# Table of gap between filled and empty levels and defect formation energy for point defects in crystals that contain palladium

The table below lists the gap between filled and empty levels and defect formation energy of 6 point defects in crystals that contain palladium, calculated with PBE in GPAW 26.7.0.

| crystal | crystal structure | defect | gap between filled and empty levels (eV) | defect formation energy (eV) |
|---|---|---|---|---|
| Pd3Sn | Cu3Au type | Sn vacancy, cell of 31 atoms | 0.0 | 3.40 |
| Pd2TeSe3 | P2_1 | Pd vacancy (next to 4 Se), cell of 23 atoms | 0.0 | 1.85 |
| LaPd3Se4 | Pm-3n | Pd vacancy, cell of 31 atoms | 0.0 | 0.51 |
| Cs2PdCl4 | P4/mmm | Pd vacancy, cell of 27 atoms | 0.0 | 3.45 |
| K2PdC2 | P-3m1 | H interstitial, cell of 31 atoms | 0.2 | 0.79 |
| CsKPdBr4 | Pmmm | Br vacancy, cell of 27 atoms | 0.4 | 1.98 |

Among these crystals, the Pd vacancy in Cs2PdCl4 shows the highest defect formation energy (3.45 eV), while the Pd vacancy in LaPd3Se4 shows the lowest (0.51 eV). The gap between filled and empty levels and the defect formation energy of these crystals show no evident connection. The defects are neutral, and their energies refer to atoms exchanged with the pure elements.